**Computed mean nearest-neighbour distance and band gap of selected crystals that contain iodine**

For 17 crystals that contain iodine, the mean nearest-neighbour distance and band gap were computed with r2SCAN+D3(BJ), using GPAW. The results are given in the table.

```
crystal,mean nearest-neighbour distance (Å),band gap (eV)
HgI (rock salt),3.2200,0.0
PbI4 (P-43m),2.7963,0.0
Sb2I2F11 (C2),1.9818,0.0
TiSiP2I2 (Pm),2.4642,0.0
HgI (CsCl type),3.4044,0.0
Bi2IBr (C2/m),2.9968,0.8
TeI (Aea2),2.8776,1.1
SI2 (rutile),2.6993,1.2
BiTeI (P6_3mc),3.1174,1.5
CuI (wurtzite),2.5978,1.7
CuI (P-3m1),2.5929,2.1
AsI3 (P6_3),2.5984,2.2
CsPbIF2 (P4/mmm),2.8428,2.4
PbI2 (P3m1),3.2406,2.6
Mg3I5Cl (P31m),2.7504,4.3
CsI (CsCl type),3.9558,4.6
Be4I5Br3 (P1),2.2904,4.7
```

The mean nearest-neighbour distance and the band gap do not appear to be related in any clear way for these crystals.